## Results for crystals of three elements: degree of spin polarisation near the Fermi level and formation energy

The table lists the degree of spin polarisation near the Fermi level and formation energy of 8 crystals of three elements, which we calculate with PBE in Quantum ESPRESSO 7.5. The column for the mean atomic mass follows from each formula and needs no calculation.

| crystal | mean atomic mass (u) | degree of spin polarisation (%) | formation energy (eV/atom) |
|---|---|---|---|
| TiTaO4 (I-4m2) | 48.8 | 89 | -2.844 |
| TaVO4 (Cmmm) | 49.3 | 95 | -2.567 |
| MgCuF4 (Cmmm) | 27.3 | 100 | -2.474 |
| VBrN (Cmmm) | 48.3 | 67 | -0.397 |
| Fe2NiPt3 (P2/m) | 125.9 | 57 | -0.205 |
| MnAl4Au (I422) | 60.0 | 9 | -0.161 |
| Co3Ni2Ag (P-3m1) | 67.0 | 72 | 0.155 |
| CoHgPb4 (I422) | 181.4 | 54 | 0.246 |

- Crystals with a higher degree of spin polarisation near the Fermi level mostly have a lower formation energy.
- MgCuF4 departs from this tendency. Its degree of spin polarisation near the Fermi level is higher than that of TiTaO4 (100 % against 89 %), but its formation energy is higher (-2.474 eV/atom against -2.844 eV/atom).
- MgCuF4 gives the highest degree of spin polarisation near the Fermi level, 100 %. At the other end, MnAl4Au gives 9 %.